Calculations with rigid-ion Morse, run in LAMMPS, supplied the volume per atom and density of the 9 crystals of space group Imm2 collected in the table below. The mean atomic mass listed in the table is not a result of the calculations. It follows directly from the chemical formula.

| crystal | mean atomic mass (u) | volume per atom (Å³) | density (g/cm³) |
|---|---|---|---|
| TiSi2GeO8 | 25.39 | 9.16 | 4.60 |
| MgZrAl2O6 | 26.55 | 9.64 | 4.58 |
| Ti2SiGeO8 | 27.04 | 9.67 | 4.64 |
| SrTiAl2O6 | 28.54 | 10.45 | 4.54 |
| SrCaTi2O6 | 31.94 | 11.70 | 4.53 |
| SrSc2TiO6 | 32.14 | 12.53 | 4.26 |
| MgSc2SnO6 | 32.89 | 11.99 | 4.55 |
| GeSnO4 | 42.56 | 10.66 | 6.63 |
| BaSrZr2O6 | 50.34 | 14.53 | 5.75 |

Knowing the density of a crystal here says little about its mean atomic mass, as the two do not follow each other in any clear way. A mean density of 4.51 g/cm³ for the 5 crystals that contain titanium stands against 5.38 g/cm³ for all the others.